We run r2SCAN calculations in VASP on 13 crystals that contain manganese and collect their band gap on the k-point mesh and net spin moment per atom in the table below. The geometry comes from another method: we relax each crystal structure with PBE+U before computing anything else. A gap below 0.1 eV counts as zero. We work out the mean atomic mass from the formula, so it isn't a result of the calculations.

```
crystal      structure  gap on the k-point mesh (eV)  net moment per atom (μB)  mean atomic mass (u)
Rb3Mn2NiF9    P6_3/mmc                           2.6                     0.000                  39.7
SrMn2Co2O8         R-3                           1.1                     0.000                  34.1
NbMnAgO4        P4_122                           1.9                     0.000                  45.7
Ba2MnOF6            Cc                           1.1                     0.300                  46.0
K6TiMn2F18       P-3m1                           3.3                     0.222                  27.2
RbTaMn3O9        P-6c2                           0.4                     0.643                  41.1
Ca4VMn2O10      I4/mmm                           0.0                     0.398                  28.3
Rb4Mn2O5          C2/c                           0.2                     0.727                  48.3
Na3LiMn8O16         Pm                           0.4                     1.000                  27.5
Rb2MnCu3F10        P-1                           0.3                     0.250                  37.9
Cs2RbMnF6       I4/mmm                           0.9                     0.400                  52.0
MnGaTl2F7         Imma                           2.4                     0.000                  60.6
Mn2PbSb3O8        Ama2                           0.6                     0.000                  57.9
```

Band gap on the k-point mesh and net spin moment per atom tend to pull in opposite directions here: a larger band gap on the k-point mesh usually comes with a smaller net spin moment per atom. Not every pair follows it. Na3LiMn8O16 has a band gap on the k-point mesh of 0.4 eV and Ca4VMn2O10 one of 0.0 eV, but the net spin moment per atom of Na3LiMn8O16 is 1.000 μB, which is larger than the 0.398 μB of Ca4VMn2O10.